## Crystals of space group C2/c and their band gap on the k-point mesh and volume per atom

For this table we took 9 crystals of space group C2/c and ran PBE+U calculations in VASP to get their band gap on the k-point mesh and volume per atom. A gap below 0.1 eV counts as zero. Unlike the other columns, the mean atomic mass needed no calculation, since the formula fixed it.

| crystal | mean atomic mass (u) | gap on the k-point mesh (eV) | volume per atom (Å³) |
|---|---|---|---|
| Li4VMnO6 | 19.1 | 1.4 | 8.8 |
| MnBO3 | 22.7 | 0.3 | 9.5 |
| Li6Mn2CoO6 | 20.4 | 2.1 | 10.2 |
| MgMnGeO5 | 29.0 | 0.9 | 11.0 |
| KCoCu2F7 | 32.6 | 0.5 | 14.2 |
| TaCoPbO5 | 65.9 | 1.0 | 14.3 |
| Rb2Co3O4 | 45.7 | 1.5 | 16.0 |
| Cs2ZnCo2O4 | 57.0 | 1.7 | 17.3 |
| Li3GdCl6 | 39.1 | 4.8 | 23.2 |

- Of all the crystals, Li3GdCl6 had the largest volume per atom, 23.2 Å³, and Li4VMnO6 had the smallest volume per atom, 8.8 Å³.
- On the whole, volume per atom and mean atomic mass moved together here. Where the volume per atom was larger, the mean atomic mass was mostly higher.
- One exception was Li3GdCl6 against TaCoPbO5. Li3GdCl6 had the larger volume per atom (23.2 Å³ against 14.3 Å³), yet its mean atomic mass was lower, 39.1 u against 65.9 u.
- KCoCu2F7 and TaCoPbO5 had nearly the same volume per atom, 14.2 Å³ and 14.3 Å³, but clearly different mean atomic masses, 32.6 u and 65.9 u.

These calculations could not show whether every one of these crystals can actually be made. Some exist only on paper.